## Results for crystals that contain lead: density of states near the Fermi level, formation energy, density and volume per atom

The table lists the density of states near the Fermi level, formation energy, density and volume per atom of 9 crystals that contain lead, calculated with PBEsol in VASP.

```
crystal   structure  DOS within 0.2 eV of the Fermi level (states/eV per atom)  formation energy (eV/atom)  density (g/cm³)  volume per atom (Å³)
Pb5Bi           R32                                                       0.50                     -0.0087             11.5                29.988
LiRuPb2     Heusler                                                       0.51                      0.1212             11.6                18.774
InFePb         Ima2                                                       0.87                      0.1908             10.6                19.682
CuSn2Pb2       Ccc2                                                       0.52                      0.0464              9.5                24.985
Fe3Pb2         R-3m                                                       0.61                      0.2799             11.5                16.747
HgPbBi2      P4/mmm                                                       0.53                      0.0376             12.0                28.499
CaTi2Pb2     P4/nmm                                                       1.70                      0.1457              7.3                25.167
Cu6SnPb        Pmm2                                                       0.27                      0.0782             10.2                14.437
SiPbCO         P3m1                                                       0.45                      0.2013              6.4                17.188
```

Across the table, the formation energy ranged from -0.0087 eV/atom for Pb5Bi to 0.2799 eV/atom for Fe3Pb2. Where the formation energy was higher, the volume per atom was usually smaller. Against this, InFePb had a higher formation energy than Cu6SnPb (0.1908 eV/atom and 0.0782 eV/atom), while its volume per atom was larger (19.682 Å³ and 14.437 Å³).